## Calculated minimum direct gaps for crystals that contain germanium

This table gathers calculated minimum direct gaps for 13 crystals that contain germanium. The calculations were done in VASP with TASK. All structures used here had first been relaxed with HSE06. We list the mean atomic mass for reference. It is worked out from the formula, not from the calculations.

| crystal | structure | mean atomic mass (u) | minimum direct gap (eV) |
|---|---|---|---|
| Ru4Si3Ge | R3 | 70.15 | 0.4 |
| Cu2HgGeS4 | I-42m | 66.07 | 0.7 |
| MgGeSe3 | R-3 | 66.77 | 1.1 |
| MgGeS3 | R-3 | 38.62 | 2.0 |
| CdGeN2 | Pna2_1 | 53.26 | 2.1 |
| Ge3N4 | P6_3/m | 39.13 | 3.5 |
| SiGe5N8 | Pm | 35.95 | 4.0 |
| Ba2GeO4 | I4/mmm | 58.76 | 4.5 |
| SrGeTeO6 | P312 | 42.65 | 5.2 |
| ZrGeO4 | I4_1/a | 37.98 | 5.5 |
| Ca2GeO4 | I4/mmm | 30.97 | 5.5 |
| MgGeO3 | R-3 | 28.99 | 6.3 |
| SiGeO4 | F-43m | 27.45 | 6.7 |

On the whole, the minimum direct gap goes down as the mean atomic mass goes up: where the mean atomic mass is higher, the minimum direct gap tends to be smaller. The tendency does not hold everywhere. Compare Ba2GeO4 and MgGeS3: the mean atomic mass is 58.76 u for Ba2GeO4 and 38.62 u for MgGeS3, while the minimum direct gap is 4.5 eV for Ba2GeO4 and 2.0 eV for MgGeS3, so the minimum direct gap of Ba2GeO4 is larger.

We find a further case in SrGeTeO6 and SiGe5N8. With 42.65 u, the mean atomic mass of SrGeTeO6 is higher than the 35.95 u of SiGe5N8, yet the minimum direct gap of SrGeTeO6, 5.2 eV, is larger than that of SiGe5N8, 4.0 eV. Among the crystals that contain oxygen, 6 in all, the mean minimum direct gap is 5.6 eV, while the remaining crystals average 2.0 eV. The series MgGeO3 6.3 eV, MgGeS3 2.0 eV, MgGeSe3 1.1 eV swaps one element for the next one down its group, and each step lowers the minimum direct gap. SiGeO4 has the largest minimum direct gap here, 6.7 eV, while Ru4Si3Ge has the smallest minimum direct gap, 0.4 eV.